Here we compare volume per atom and density of states near the Fermi level for 14 crystals that contain silver. The values come from calculations with RPBE, run in GPAW. The formula fixes the mean atomic mass. It is not an output of the calculations.

```
crystal      structure  mean atomic mass (u)  volume per atom (Å³)  DOS within 0.2 eV of the Fermi level (states/eV per atom)
Ni2AgSn          F-43m                 85.99                  15.5                                                       0.66
Co2AgSn          F-43m                 86.11                  15.7                                                       1.32
TiAlAgRu         I-4m2                 70.95                  15.7                                                       0.70
AgRe         CsCl type                147.04                  16.1                                                       0.99
Al6CoAg          P-6m2                 41.09                  16.5                                                       0.50
AgW          CsCl type                145.86                  16.9                                                       1.31
AgMo         CsCl type                101.91                  17.0                                                       1.44
LiAg2            P-3m1                 74.23                  17.8                                                       0.30
AgPd2Sn          F-43m                109.86                  17.8                                                       0.43
AgHgO     half-Heusler                108.15                  18.1                                                       0.26
Cu2AgSn          P-6m2                 88.42                  19.2                                                       0.45
InAg2Au           P3m1                131.88                  20.2                                                       0.25
AgAu2Sn          F-43m                155.13                  20.5                                                       0.28
Ag2AuSb           P3m1                133.62                  21.1                                                       0.37
```

Crystals with a higher density of states near the Fermi level mostly have a smaller volume per atom. The trend is not strict. Take AgMo and Ni2AgSn. AgMo has the higher density of states near the Fermi level, 1.44 states/eV per atom against 0.66 states/eV per atom. But its volume per atom is larger, 17.0 Å³ against 15.5 Å³. Of all the crystals here, AgMo has the highest density of states near the Fermi level. Its value is 1.44 states/eV per atom. The lowest density of states near the Fermi level is that of InAg2Au, 0.25 states/eV per atom.